I've put the shear modulus, density and minimum optical phonon frequency of 11 crystals of space group Cm into the table below. The figures come from MACE-MPA-0 calculations run in MACE 0.3.16.

```json
[
  {"crystal": "Zr2V2SeS7", "shear modulus (GPa)": 20, "density (g/cm³)": 3.8, "min. optical phonon at Γ (cm⁻¹)": 23.78},
  {"crystal": "MgZn5Te6", "shear modulus (GPa)": 19, "density (g/cm³)": 5.0, "min. optical phonon at Γ (cm⁻¹)": 40.70},
  {"crystal": "InCd2AgSe4", "shear modulus (GPa)": 12, "density (g/cm³)": 5.3, "min. optical phonon at Γ (cm⁻¹)": 26.36},
  {"crystal": "ZnCdCu2O4", "shear modulus (GPa)": 21, "density (g/cm³)": 5.8, "min. optical phonon at Γ (cm⁻¹)": 50.03},
  {"crystal": "Ti3NbCN3", "shear modulus (GPa)": 164, "density (g/cm³)": 6.1, "min. optical phonon at Γ (cm⁻¹)": 139.12},
  {"crystal": "SrZr2PbO6", "shear modulus (GPa)": 50, "density (g/cm³)": 6.3, "min. optical phonon at Γ (cm⁻¹)": 32.07},
  {"crystal": "Ba3HfTi2O9", "shear modulus (GPa)": 50, "density (g/cm³)": 6.6, "min. optical phonon at Γ (cm⁻¹)": 94.90},
  {"crystal": "TiMoH", "shear modulus (GPa)": 62, "density (g/cm³)": 6.9, "min. optical phonon at Γ (cm⁻¹)": 147.51},
  {"crystal": "MnHg5Te4Se2", "shear modulus (GPa)": 13, "density (g/cm³)": 7.0, "min. optical phonon at Γ (cm⁻¹)": 23.24},
  {"crystal": "Lu3GaO6", "shear modulus (GPa)": 35, "density (g/cm³)": 8.4, "min. optical phonon at Γ (cm⁻¹)": 58.19},
  {"crystal": "TiNi2Pt2Mo", "shear modulus (GPa)": 87, "density (g/cm³)": 12.9, "min. optical phonon at Γ (cm⁻¹)": 81.17}
]
```

The minimum optical phonon frequency ranges from 23.24 cm⁻¹ for MnHg5Te4Se2 up to 147.51 cm⁻¹ for TiMoH. On the whole, crystals with a higher minimum optical phonon frequency also have a higher shear modulus, though not without exceptions.

ZnCdCu2O4 has a higher minimum optical phonon frequency than SrZr2PbO6 (50.03 cm⁻¹ against 32.07 cm⁻¹), but its shear modulus, 21 GPa, is lower than that of SrZr2PbO6, 50 GPa. If you take the 4 crystals that contain titanium, their mean minimum optical phonon frequency comes to 115.67 cm⁻¹, against 36.34 cm⁻¹ for the remainder.